Table of mean nearest-neighbour distance and density for crystals that contain cobalt

Below are calculated mean nearest-neighbour distance and density for 18 crystals that contain cobalt. Method: PBEsol, program: unnamed code.

<table>
<tr><th>crystal</th><th>structure</th><th>mean nearest-neighbour distance (Å)</th><th>density (g/cm³)</th></tr>
<tr><td>CoAu5Sn6</td><td>P-3m1</td><td>2.73</td><td>11.4</td></tr>
<tr><td>Co2RhRu2</td><td>R3m</td><td>2.54</td><td>11.4</td></tr>
<tr><td>ThCo2</td><td>P6/mmm</td><td>2.51</td><td>11.3</td></tr>
<tr><td>MnFe2Co8Pt</td><td>Pmm2</td><td>2.46</td><td>10.5</td></tr>
<tr><td>Co3Cu5</td><td>P2/m</td><td>2.44</td><td>9.3</td></tr>
<tr><td>Mn3Co2NiGe6</td><td>Cmmm</td><td>2.43</td><td>7.7</td></tr>
<tr><td>Zr2TaCo2Si3</td><td>Cmc2_1</td><td>2.41</td><td>8.1</td></tr>
<tr><td>Li3CoNi5Ge3</td><td>Imm2</td><td>2.40</td><td>7.5</td></tr>
<tr><td>FeCo2Si</td><td>Heusler</td><td>2.40</td><td>7.9</td></tr>
<tr><td>MnCo</td><td>Pmmn</td><td>2.40</td><td>9.4</td></tr>
<tr><td>CoPdGe2</td><td>P2_1</td><td>2.39</td><td>9.3</td></tr>
<tr><td>CoAs</td><td>NiAs type</td><td>2.37</td><td>8.4</td></tr>
<tr><td>Co2PtRuSi8</td><td>Pmmm</td><td>2.32</td><td>6.4</td></tr>
<tr><td>TiCo2Mo2Si3</td><td>Cmcm</td><td>2.32</td><td>7.1</td></tr>
<tr><td>Co3RuSi8</td><td>Pm-3m</td><td>2.32</td><td>5.3</td></tr>
<tr><td>Co3Pt2Si10</td><td>R-3m</td><td>2.31</td><td>6.8</td></tr>
<tr><td>CoNiSi2</td><td>Pmn2_1</td><td>2.25</td><td>6.2</td></tr>
<tr><td>Ca2Co2O5</td><td>Pbam</td><td>1.96</td><td>4.8</td></tr>
</table>

Density and mean nearest-neighbour distance tend to move together here. The crystals with a higher density mostly show a larger mean nearest-neighbour distance. Compare CoPdGe2 and Mn3Co2NiGe6: CoPdGe2 has a density of 9.3 g/cm³ and Mn3Co2NiGe6 one of 7.7 g/cm³, so CoPdGe2 has the higher density. Its mean nearest-neighbour distance is smaller, though: 2.39 Å for CoPdGe2, 2.43 Å for Mn3Co2NiGe6. The largest mean nearest-neighbour distance belongs to CoAu5Sn6 (2.73 Å), the smallest to Ca2Co2O5 (1.96 Å).